Sheets that contain antimony: layer spacing and band gap

This section collects layer spacing and band gap for 9 sheets that contain antimony. All values are my own LDA results from VASP 6.6.1.

<table>
<tr><th>crystal</th><th>form</th><th>layer spacing (Å)</th><th>band gap (eV)</th></tr>
<tr><td>Sb2IBrO2</td><td>2 layers</td><td>8.4938</td><td>1.05</td></tr>
<tr><td>Sb2S3</td><td>2 layers</td><td>8.8192</td><td>0.88</td></tr>
<tr><td>BiSbS3</td><td>2 layers</td><td>8.9454</td><td>0.44</td></tr>
<tr><td>Sb2TeSe2</td><td>parallel, Se over Te</td><td>9.4015</td><td>0.39</td></tr>
<tr><td>SnBiSbS4</td><td>2 layers</td><td>12.2756</td><td>0.36</td></tr>
<tr><td>SnBiSbTe4</td><td>2 layers</td><td>13.5973</td><td>0.35</td></tr>
<tr><td>BiSbSe3</td><td>2 layers</td><td>9.2818</td><td>0.26</td></tr>
<tr><td>BiSbTe2Se</td><td>3 layers</td><td>9.7630</td><td>0.24</td></tr>
<tr><td>Sb2Te3</td><td>3 layers</td><td>9.8785</td><td>0.22</td></tr>
</table>

Crystals with a larger layer spacing mostly have a smaller band gap. SnBiSbS4 and BiSbSe3 go against this: SnBiSbS4 has the larger layer spacing of the two (12.2756 Å against 9.2818 Å), yet its band gap is larger (0.36 eV against 0.26 eV). With layer spacing values of 8.8192 Å and 8.9454 Å, Sb2S3 and BiSbS3 are almost equal in this respect, yet their band gap differs clearly: 0.88 eV against 0.44 eV. At the top end of layer spacing is SnBiSbTe4 with 13.5973 Å. At the bottom end is Sb2IBrO2 with 8.4938 Å. The 5 crystals that contain bismuth have a mean layer spacing of 10.7726 Å, against 9.1483 Å for the others.